Below are 20 crystals of space group I4mm with their maximum zone-centre phonon frequency without LO shift and mean nearest-neighbour distance. Every value comes from a PBEsol calculation in VASP 6.6.1.

```
crystal	max. phonon at Γ, no LO shift (cm⁻¹)	mean nearest-neighbour distance (Å)
HfWO5	1031.58	1.8674
WSnO5	1016.58	1.8599
ZrWO5	1015.56	1.8729
TaVO5	1012.50	1.7986
TaSbO5	1007.00	1.9022
LuMgScO4	900.71	1.9216
BaTi2PbO6	785.93	2.0416
Sc3AlInN5	764.33	2.1296
Sc3AlGaN5	753.59	2.1286
Y2Sc2InN5	627.70	2.2681
BaCaTiO4	608.90	2.1193
YScInN3	575.53	2.2570
ScBiSO2	531.26	2.3220
ScBiTeO2	475.59	2.3941
MoSiC	466.15	2.2683
TiAl2RuW	379.34	2.6236
SrPd2BiP	258.06	2.6490
FeCoPd	241.05	2.4543
Pb5Te2SeS2	214.29	2.9294
Hg2IBr	195.03	2.6368
```

There is a tendency for the maximum zone-centre phonon frequency without LO shift to be lower in crystals whose mean nearest-neighbour distance is larger. Compare HfWO5 with TaVO5: a larger mean nearest-neighbour distance for HfWO5 (1.8674 Å against 1.7986 Å) comes with a higher maximum zone-centre phonon frequency without LO shift (1031.58 cm⁻¹ against 1012.50 cm⁻¹). Sc3AlInN5 and BaCaTiO4 also break the trend. The mean nearest-neighbour distance of Sc3AlInN5 is larger (2.1296 Å vs. 2.1193 Å), but its maximum zone-centre phonon frequency without LO shift is higher (764.33 cm⁻¹ vs. 608.90 cm⁻¹). HfWO5 has the highest maximum zone-centre phonon frequency without LO shift in the table, 1031.58 cm⁻¹, and Hg2IBr has the lowest, at 195.03 cm⁻¹. Among the 10 crystals that contain oxygen, the mean maximum zone-centre phonon frequency without LO shift is 838.56 cm⁻¹. The other crystals give a mean of 447.51 cm⁻¹.